The following 15 nitrogen vacancies were calculated with r2SCAN in the unnamed code, and the table gives their defect formation energy, maximum shift of a host atom and maximum gap near the Fermi level.

| crystal | crystal structure | defect | defect formation energy (eV) | max. shift of a host atom (Å) | max. gap near the Fermi level (eV) |
|---|---|---|---|---|---|
| Ga5InN6 | P3m1 | N vacancy (site 2 of 6), cell of 47 atoms | 1.55 | 0.2 | 1.83 |
| AlGaIn5N7 | R3m | N vacancy (site 4 of 7), cell of 41 atoms | 1.96 | 0.2 | 0.62 |
| AlGaIn2N4 | P2_1 | N vacancy (next to 1 Ga and 3 In), cell of 31 atoms | 2.06 | 0.2 | 1.78 |
| Sc4InN5 | R-3m | N vacancy (site 2 of 3), cell of 29 atoms | 2.36 | 0.1 | 0.54 |
| YSc2InN4 | R3m | N vacancy (next to 3 In and 3 Y), cell of 31 atoms | 2.62 | 0.1 | 0.62 |
| Sc2GaIn2N5 | Cm | N vacancy (site 2 of 5), cell of 29 atoms | 2.92 | 0.1 | 1.23 |
| Ge3N4 | P31c | N vacancy (site 2 of 4), cell of 27 atoms | 2.95 | 0.1 | 1.55 |
| YScInN3 | I4mm | N vacancy (next to 1 In, 4 Sc and 1 Y), cell of 29 atoms | 3.01 | 0.5 | 0.91 |
| YScAlGaN4 | Pm | N vacancy (next to 2 Ga, 1 Sc and 1 Y), cell of 31 atoms | 3.16 | 0.1 | 0.70 |
| SiGe5N8 | I-4 | N vacancy (next to 2 Ge and 1 Si), cell of 27 atoms | 3.66 | 0.2 | 0.90 |
| Ta3NbN4O4 | Cm | N vacancy (next to 2 Ta), cell of 35 atoms | 3.89 | 0.3 | 1.44 |
| GaAlN2 | P3m1 | N vacancy (site 6 of 6), cell of 47 atoms | 4.39 | 0.1 | 2.15 |
| YScGaN3 | P3m1 | N vacancy (next to 3 Sc and 3 Y), cell of 23 atoms | 4.63 | 0.1 | 0.51 |
| AlGaB4N6 | Cm | N vacancy (site 4 of 6), cell of 35 atoms | 4.84 | 0.6 | 1.54 |
| Al5GaN6 | Cm | N vacancy (site 3 of 6), cell of 35 atoms | 6.63 | 0.1 | 2.46 |

No clear relation between the maximum gap near the Fermi level and the defect formation energy is apparent in this table. The mean defect formation energy is 2.35 eV over the 7 crystals that contain indium and 4.27 eV over all other entries. The highest defect formation energy in the table belongs to the N vacancy in Al5GaN6 (6.63 eV), the lowest to the N vacancy in Ga5InN6 (1.55 eV). Only neutral defects are considered. Atoms are exchanged with the pure elements.